The following 20 crystals of space group Pmmm are shown with density and volume per atom. The calculations used MACE-MPA-0 and were run in MACE. Unlike the other values, the mean atomic mass follows directly from the formula.

| crystal | density (g/cm³) | volume per atom (Å³) | mean atomic mass (u) |
|---|---|---|---|
| WMo | 14.656 | 15.85 | 139.90 |
| AlCuRe2 | 13.662 | 14.07 | 115.74 |
| Ta2ZnSi | 12.258 | 15.42 | 113.84 |
| ZrHf3N4 | 12.009 | 11.80 | 85.34 |
| NbWMo6 | 11.038 | 16.03 | 106.56 |
| MnCo4Pd2Pt | 11.023 | 13.16 | 87.32 |
| MnFe2Ni7Pt2 | 10.970 | 12.21 | 80.64 |
| MnCoPd2 | 9.506 | 14.27 | 81.68 |
| Ga2Ni3Ag3 | 9.268 | 14.31 | 79.89 |
| CoCu3 | 8.859 | 11.70 | 62.39 |
| Mn2Fe3Ni7 | 8.300 | 11.47 | 57.36 |
| SrHfSnPbO6 | 8.121 | 14.07 | 68.80 |
| MnCu3 | 8.085 | 12.61 | 61.39 |
| TaBi2SbO8 | 8.001 | 14.68 | 70.72 |
| Fe3Ni3Si2 | 7.387 | 11.23 | 49.97 |
| Hf2TiNbO8 | 7.121 | 12.16 | 52.15 |
| NbMoB4 | 7.059 | 9.10 | 38.68 |
| ZrHf3S8 | 6.086 | 20.08 | 73.60 |
| HfTi2NbO8 | 5.868 | 11.68 | 41.26 |
| Na3InSe2 | 2.836 | 33.35 | 56.96 |

At 14.656 g/cm³, the density of WMo is the highest here. The density of Na3InSe2, 2.836 g/cm³, is the lowest. The density and the mean atomic mass tend to go together. A higher density usually comes with a higher mean atomic mass. This does not hold for Mn2Fe3Ni7 and ZrHf3S8. Mn2Fe3Ni7 has the higher density of the two, 8.300 g/cm³ against 6.086 g/cm³. Its mean atomic mass of 57.36 u is lower than the 73.60 u of ZrHf3S8. ZrHf3S8 is less dense than Mn2Fe3Ni7, although its atoms are heavier. The reason is the room they take. The volume per atom is 20.08 Å³ for ZrHf3S8, against 11.47 Å³ for Mn2Fe3Ni7. Density is mean atomic mass over volume per atom.